**Volume per atom and formation energy of crystals of space group Cmcm that contain carbon**

We ran PBE calculations in VASP 6.6.1 for 15 crystals of space group Cmcm that contain carbon. The table shows the resulting volume per atom and formation energy. Note on the mass column: these values come from the formulas, not from the calculations.

```
crystal      mean atomic mass (u)  volume per atom (Å³)  formation energy (eV/atom)
Mn2IrC2                        65                  10.5                       0.334
ZrHf2C3                        81                  12.7                      -0.983
SmCr2GeC                       68                  14.9                      -0.262
Cr3PtB2C                       55                   9.6                      -0.103
YFe2SiC                        48                  13.2                      -0.538
SmFe2SiC                       60                  13.7                      -0.474
Sc2Mn4Al3C3                    36                  12.1                      -0.422
Sc2Al3Ni4C3                    37                  12.2                      -0.204
Dy5V3C                        109                  23.6                       0.312
Cr3BiC                         75                  14.4                       0.282
LaRe2SiC                      110                  16.6                      -0.429
V3PC                           39                  11.4                      -0.713
DyY2MnC7                       44                  12.0                       0.025
HoCrC2                         60                  11.6                      -0.246
V2CrSbC                        58                  13.5                      -0.190
```

Of all entries, Mn2IrC2 has the highest formation energy, 0.334 eV/atom. ZrHf2C3 has the lowest one, -0.983 eV/atom. In these crystals, mean atomic mass and formation energy do not appear to be related in any clear way.